Calculated work function, surface energy and density of states near the Fermi level for a set of films with (100) faces

For 15 films with (100) faces, the work function, surface energy and density of states near the Fermi level given below were computed with Quantum ESPRESSO 7.5 at the PBE level.

<table>
<tr><th>crystal</th><th>crystal structure</th><th>film</th><th>work function (eV)</th><th>surface energy (J/m²)</th><th>DOS within 0.2 eV of the Fermi level (states/eV per atom)</th></tr>
<tr><td>CrO2(100)</td><td>P4_2/mnm</td><td>4.4 Å</td><td>5.849</td><td>0.844</td><td>0.338</td></tr>
<tr><td>PdSi(100)</td><td>Pnma</td><td>8.4 Å</td><td>4.800</td><td>1.477</td><td>0.374</td></tr>
<tr><td>Au3Pd(100)</td><td>C2/m</td><td>14.1 Å</td><td>5.213</td><td>0.934</td><td>0.387</td></tr>
<tr><td>HfWO4(100)</td><td>I-4m2</td><td>6.0 Å</td><td>3.965</td><td>1.032</td><td>0.425</td></tr>
<tr><td>ZnCu2PbS4(100)</td><td>I-4</td><td>8.3 Å</td><td>4.565</td><td>0.349</td><td>0.484</td></tr>
<tr><td>BaPd2As2(100)</td><td>I4/mmm</td><td>4.5 Å</td><td>3.398</td><td>0.564</td><td>0.526</td></tr>
<tr><td>HfSi2(100)</td><td>Fddd</td><td>6.3 Å</td><td>3.833</td><td>2.022</td><td>0.559</td></tr>
<tr><td>PdIrGe(100)</td><td>P4/nmm</td><td>9.7 Å</td><td>4.908</td><td>1.349</td><td>0.619</td></tr>
<tr><td>TiSi2(100)</td><td>Fddd</td><td>7.2 Å</td><td>3.895</td><td>2.080</td><td>0.646</td></tr>
<tr><td>ScAuGe(100)</td><td>P4/nmm</td><td>7.1 Å</td><td>3.747</td><td>0.796</td><td>0.729</td></tr>
<tr><td>Fe3Co2Pd(100)</td><td>Cmmm</td><td>4.0 Å</td><td>4.635</td><td>1.897</td><td>0.887</td></tr>
<tr><td>TiMo5(100)</td><td>P2/m</td><td>8.3 Å</td><td>3.850</td><td>3.186</td><td>0.993</td></tr>
<tr><td>Fe2CoNi(100)</td><td>I-4m2</td><td>3.5 Å</td><td>4.230</td><td>2.247</td><td>1.015</td></tr>
<tr><td>Cu2Pd5(100)</td><td>C2/m</td><td>5.5 Å</td><td>4.864</td><td>1.562</td><td>1.447</td></tr>
<tr><td>PdPt(100)</td><td>C2/m</td><td>18.2 Å</td><td>5.491</td><td>1.499</td><td>2.093</td></tr>
</table>

Within this table, no clear relation between the density of states near the Fermi level and the work function is apparent. The largest work function in the table, 5.849 eV, belongs to CrO2(100), and the smallest, 3.398 eV, to BaPd2As2(100).